The band gaps of 11 crystals that contain sulfur are tabulated below. I obtained them from calculations with HSE06, carried out in VASP. The crystal structures were relaxed beforehand with PBEsol. The mean atomic mass in the table is not a calculated result. It follows directly from the chemical formula.

| crystal | structure | mean atomic mass (u) | band gap (eV) |
|---|---|---|---|
| SnPb3S4 | Pm-3m | 109 | 0.000 |
| Ni3Pb2S2 | R-3m | 94 | 0.000 |
| CaLa3As3S | P-6m2 | 89 | 0.998 |
| Zn2TeS | R3m | 73 | 1.297 |
| MnTeS | Pca2_1 | 72 | 0.000 |
| GeSeS | I2_12_12_1 | 61 | 2.642 |
| Zr2HfTiS8 | C222 | 55 | 0.659 |
| Mg3PbS4 | Pm-3m | 51 | 0.000 |
| CoS2 | Pa-3 | 41 | 0.000 |
| Li5PS4Cl2 | Amm2 | 22 | 3.838 |
| Al8C4SO3 | R3m | 21 | 0.417 |

I see no clear relation between band gap and mean atomic mass in this table. I split the table into the 3 crystals that contain lead and the remainder. The mean band gap is 0.000 eV in the first group and 1.231 eV in the second.